The table below lists the band gap, longitudinal speed of sound and Poisson's ratio of 12 crystals that contain bromine, all calculated with PBE in GPAW.

| crystal | band gap (eV) | longitudinal speed of sound (km/s) | Poisson's ratio |
|---|---|---|---|
| Cu4Br3Cl (Pm-3m) | 0.0 | 3.4 | 0.4111 |
| Ti2PBr (P-6m2) | 0.0 | 5.8 | 0.2271 |
| Ti2BrN (P-6m2) | 0.0 | 6.5 | 0.2222 |
| WSBr (F-43m) | 0.9 | 3.7 | 0.2456 |
| Cs2SnBr6 (Fm-3m) | 1.5 | 1.8 | 0.2755 |
| Rb2TeBr6 (Fm-3m) | 2.0 | 2.0 | 0.2827 |
| CsK3I2Br2 (I4/mmm) | 3.8 | 2.5 | 0.2835 |
| CsRbK2I2Br2 (I-4m2) | 3.8 | 2.4 | 0.2849 |
| Na3BrCl2 (P-6m2) | 3.9 | 3.7 | 0.3266 |
| NaBr (rock salt) | 4.1 | 3.3 | 0.2580 |
| Na4BrCl3 (Pm-3m) | 4.7 | 4.1 | 0.2537 |
| Li2BrCl (P4/mmm) | 5.5 | 4.4 | 0.2450 |

The mean band gap is 4.2 eV for the 3 crystals that contain sodium and 1.9 eV for all the others. Band gap and Poisson's ratio don't seem to be connected in any obvious way here.